Using FLEUR with PW91, we computed the minimum direct gaps for a set of 11 crystals that contain antimony, listed in the table that follows. Before these calculations, all structures had been relaxed with PBE. The mean atomic mass listed for each crystal is fixed by its formula and is not an outcome of the calculations.

| crystal | mean atomic mass (u) | minimum direct gap (eV) |
|---|---|---|
| TlSbTe2 (R-3m) | 145.3 | 0.18 |
| AlGaSbAs (R3m) | 73.3 | 0.23 |
| Al2GaInSb4 (P-4m2) | 90.7 | 0.24 |
| Al2SbP (P-4m2) | 51.7 | 0.65 |
| AlSb2AsP2 (P3m1) | 67.9 | 0.72 |
| AlSb (wurtzite) | 74.4 | 0.94 |
| MgSb2O6 (P4_2/mnm) | 40.4 | 1.07 |
| Pb4BiSb3O14 (R-3m) | 74.0 | 1.31 |
| K2TaSbO6 (Fm-3m) | 47.7 | 2.33 |
| Li2TaSbO6 (R-3) | 41.3 | 3.44 |
| LiSbF4 (R-3m) | 34.1 | 3.57 |

The minimum direct gap spans from 0.18 eV for TlSbTe2 up to 3.57 eV for LiSbF4. Sorting the table by minimum direct gap shows that the mean atomic mass mostly goes the other way, so a larger minimum direct gap tends to go with a lower mean atomic mass. An exception to this trend shows up with Pb4BiSb3O14 and Al2SbP. Although Pb4BiSb3O14 has the larger minimum direct gap of the two (1.31 eV against 0.65 eV), its mean atomic mass is higher, at 74.0 u against 51.7 u. Averaged over the 5 crystals that contain aluminium, the minimum direct gap is 0.56 eV. For the others it is 1.98 eV.